The table lists the formation energy, mean nearest-neighbour distance and density of 14 crystals of space group C2/c, calculated with PET-OMat-S in UPET.

| crystal | formation energy (eV/atom) | mean nearest-neighbour distance (Å) | density (g/cm³) |
|---|---|---|---|
| AuPt2 | 0.0571 | 2.8098 | 19.9 |
| IrRu2 | −0.0462 | 2.6680 | 15.6 |
| RhRu2 | 0.0069 | 2.6605 | 12.2 |
| CoRu2 | 0.0766 | 2.5732 | 11.4 |
| In2PtBi2 | −0.1910 | 2.8612 | 10.6 |
| HfNb2CN2 | −1.1065 | 2.1949 | 9.7 |
| In2AuSn2 | −0.1191 | 2.8947 | 8.5 |
| Y2InN3 | −1.0997 | 2.4047 | 6.5 |
| Sc3GaN4 | −1.4534 | 2.2186 | 4.8 |
| YSc2N3 | −1.8572 | 2.2746 | 4.8 |
| Cd2P3Cl | −0.4075 | 2.4133 | 4.2 |
| Li5HfP3 | −0.8229 | 2.5247 | 3.2 |
| Cs3GaP2 | −0.3972 | 2.8883 | 3.1 |
| KFeS2 | −0.7848 | 2.4407 | 2.7 |

- Of all entries, In2AuSn2 reaches the largest mean nearest-neighbour distance with 2.8947 Å, while HfNb2CN2 stays at 2.1949 Å, the smallest value listed.
- Crystals with a larger mean nearest-neighbour distance mostly have a higher formation energy as well.
- Compare Cs3GaP2 and CoRu2: the mean nearest-neighbour distance of Cs3GaP2 is larger (2.8883 Å against 2.5732 Å), while its formation energy of −0.3972 eV/atom is lower than the 0.0766 eV/atom of CoRu2.